For 10 crystals that contain hydrogen, the table gives the band gap, mean nearest-neighbour distance and density. These are calculated values, obtained with r2SCAN in the unnamed plane-wave code. The mean atomic mass is not a result of the calculations. It follows directly from the formula.

| crystal | structure | band gap (eV) | mean nearest-neighbour distance (Å) | mean atomic mass (u) | density (g/cm³) |
|---|---|---|---|---|---|
| BaCaH4 | Pmn2_1 | 2.90 | 2.3996 | 30 | 3.31 |
| Ag2HCl | R-3m | 0.71 | 2.3734 | 63 | 6.81 |
| LaY2H6F3 | R-3m | 2.25 | 2.1759 | 32 | 3.48 |
| Ag2H | CdI2 type | 0.00 | 2.1582 | 72 | 9.55 |
| Sr2CaGa3Ge3H3 | R3 | 0.82 | 2.0972 | 54 | 4.80 |
| KLaZnH6 | P3m1 | 1.91 | 1.9712 | 28 | 4.11 |
| MgH2 | Pa-3 | 3.22 | 1.9565 | 9 | 1.59 |
| LiNbSbHO6 | R3 | 3.19 | 1.7448 | 32 | 5.53 |
| CsAsH2O4 | P2_1/m | 4.82 | 1.4935 | 34 | 3.65 |
| CoHO2 | Pnnm | 1.25 | 1.3693 | 23 | 5.64 |

Of all the crystals listed, Ag2H has the highest density (9.55 g/cm³) and MgH2 the lowest (1.59 g/cm³). The density and the band gap tend to move in opposite directions, so a higher density usually comes with a smaller band gap. Compare LiNbSbHO6 and LaY2H6F3. The density is higher for LiNbSbHO6 (5.53 g/cm³ against 3.48 g/cm³), but the band gap of LiNbSbHO6 is larger (3.19 eV against 2.25 eV), contrary to the trend. For LiNbSbHO6 and CoHO2, the density hardly differs (5.53 g/cm³ against 5.64 g/cm³), whereas the band gap does (3.19 eV against 1.25 eV).